# Bulk modulus, transverse speed of sound and volume per atom of crystals that contain silver from calculation

The following table reports calculated bulk modulus, transverse speed of sound and volume per atom for 9 crystals that contain silver, obtained with PET-OMat-S in UPET.

| crystal | structure | bulk modulus (GPa) | transverse speed of sound (km/s) | volume per atom (Å³) |
|---|---|---|---|---|
| Co3Cu2AgSn2 | Pmm2 | 115.94 | 2.084 | 14.386 |
| Ni3Ag2Sn2 | C2/m | 86.40 | 1.478 | 17.501 |
| InAgSe2 | Amm2 | 41.12 | 1.448 | 29.291 |
| NaAl2AgTe4 | I-4 | 32.65 | 1.409 | 33.234 |
| Mn2ZnAg | P4/mmm | 85.57 | 2.294 | 15.118 |
| HfTiAg | I4mm | 105.19 | 2.129 | 19.082 |
| Co2Ag | I4/mmm | 130.66 | 2.385 | 13.261 |
| ZrTiAg | P4/nmm | 98.40 | 2.145 | 19.362 |
| InAgSe2 | Pmn2_1 | 40.65 | 1.508 | 29.337 |

Of all entries, the transverse speed of sound is highest for Co2Ag, at 2.385 km/s, and lowest for NaAl2AgTe4, at 1.409 km/s. For the majority of entries, a crystal whose volume per atom is larger than that of another has a lower transverse speed of sound. Comparing ZrTiAg and Co3Cu2AgSn2 shows a deviation from this behaviour, since ZrTiAg combines a larger volume per atom (19.362 Å³ against 14.386 Å³) with a transverse speed of sound that is higher (2.145 km/s against 2.084 km/s).